Band gap, electron affinity and ionisation energy of films with (100) faces that contain phosphorus

The band gap, electron affinity and ionisation energy shown below were computed for 7 films with (100) faces that contain phosphorus using HSE06@PBE in GPAW. The geometries were taken from an earlier relaxation with LDA.

| crystal | crystal structure | film | band gap (eV) | electron affinity (eV) | ionisation energy (eV) |
|---|---|---|---|---|---|
| Al3AsP2(100) | Imm2 | 3.9 Å | 3.0 | 3.4 | 6.39 |
| B3PN2(100) | Imm2 | 8.3 Å | 2.7 | 3.9 | 6.58 |
| Ga3AsP2(100) | I-4m2 | 3.9 Å | 2.5 | 3.2 | 5.70 |
| In3AsP2(100) | Imm2 | 4.2 Å | 2.3 | 3.4 | 5.64 |
| Al3As2P(100) | I-4m2 | 7.9 Å | 1.9 | 4.0 | 5.89 |
| GaAlP2(100) | P-4m2 | 13.4 Å | 1.6 | 4.3 | 5.96 |
| GaIn2P3(100) | Imm2 | 6.0 Å | 1.1 | 4.5 | 5.64 |

At one end of the range stands GaIn2P3(100), with an electron affinity of 4.5 eV, and at the other Ga3AsP2(100), with 3.2 eV. On the whole, the electron affinity is smaller where the band gap is larger, although the trend is not strict.

An example of an exception is provided by Al3AsP2(100) and Ga3AsP2(100). The band gap is larger for Al3AsP2(100) (3.0 eV) than for Ga3AsP2(100) (2.5 eV), but the electron affinity is larger for Al3AsP2(100), at 3.4 eV against 3.2 eV. The 4 crystals that contain arsenic have a mean electron affinity of 3.5 eV, compared with 4.2 eV for the rest.